We calculated the density and lattice parameter a of 12 crystals of space group P-3m1 that contain nitrogen with PW91, using SIESTA, and collect the results here. The mean atomic mass is included for reference and follows from the formula, not from any calculation.

```
crystal    density (g/cm³)  mean atomic mass (u)   a (Å)
Li2MnN2                3.7                    19  3.0277
Sc2BN3                 4.2                    24  3.0277
Ca2HN                  2.4                    24  3.5057
Li2SnN2                5.0                    32  3.3258
Hf2TiC2N              10.6                    74  3.2080
Hf4Ti2CN5             10.9                    74  3.1153
ZrHf2C2N              10.7                    81  3.2826
Hf4Nb2CN5             11.7                    82  3.1191
Hf4Mo2CN5             12.0                    82  3.0824
MgHg2N2               10.4                    91  3.4634
Hf2TaC2N              13.4                    96  3.2307
Hf4Ta2CN5             13.8                    96  3.1136
```

The density and the lattice parameter a do not show any clear connection across these crystals.